**Table of distance to the site's neighbours and change in volume per atom for point defects in crystals that contain tin**

Calculated values of distance to the site's neighbours and change in volume per atom are tabulated for 17 point defects in crystals that contain tin. The method is MACE-MPA-0 and the program MACE.

| crystal | crystal structure | defect | mean distance to neighbours (Å) | change in volume (%) |
|---|---|---|---|---|
| Cu3Au3Sn5Bi | P3m1 | 16.7% Ag | 2.905 | 0.033 |
| SnO2 | rutile | 12.5% As | 2.455 | 16.581 |
| CaSiSnO5 | C2/c | Nb-doped, cell of 32 atoms | 1.872 | 3.683 |
| Si3SnO8 | C2/m | Al-doped, cell of 36 atoms | 1.919 | 0.713 |
| CaLa2SnO6 | R-3 | Sb-doped, cell of 40 atoms | 2.032 | −0.292 |
| Cu2HgSnS4 | I-42m | Ge-doped, cell of 32 atoms | 2.302 | −1.726 |
| Ge5Sn | Imm2 | 20% As, +1.6% biaxial strain in the (100) plane | 2.610 | −0.112 |
| ZnCdGeSnO6 | R3 | Al-doped, cell of 40 atoms | 1.949 | −3.272 |
| TiSnO4 | F-43m | Ga-doped, cell of 24 atoms | 1.816 | 0.388 |
| CdSnS3 | R32 | Bi-doped, cell of 30 atoms | 2.795 | 1.764 |
| Si2GeSnO8 | Pm | In-doped, cell of 48 atoms | 2.107 | 0.091 |
| SnSiO4 | Cmmm | Bi-doped, +1% biaxial strain in the (001) plane, cell of 24 atoms | 2.165 | 2.077 |
| Si3Ge4Sn | Pmm2 | 25% As | 2.585 | 0.388 |
| LiPd2Sn | Heusler | Au-doped, cell of 32 atoms | 2.778 | 0.867 |
| SnS2 | Fd-3m | C-doped, cell of 24 atoms | 2.172 | −1.599 |
| Cu2ZnSnSe4 | I-4 | 12.5% Cr | 2.449 | −0.783 |
| SiGeSnN4 | Pm | V-doped, cell of 28 atoms | 1.838 | −1.914 |

In this table the distance to the site's neighbours and the change in volume per atom show no clear relation. Of all the entries, SnO2 with 12.5% As has the largest change in volume per atom, at 16.581 %. The smallest is that of Al-doped ZnCdGeSnO6, at −3.272 %.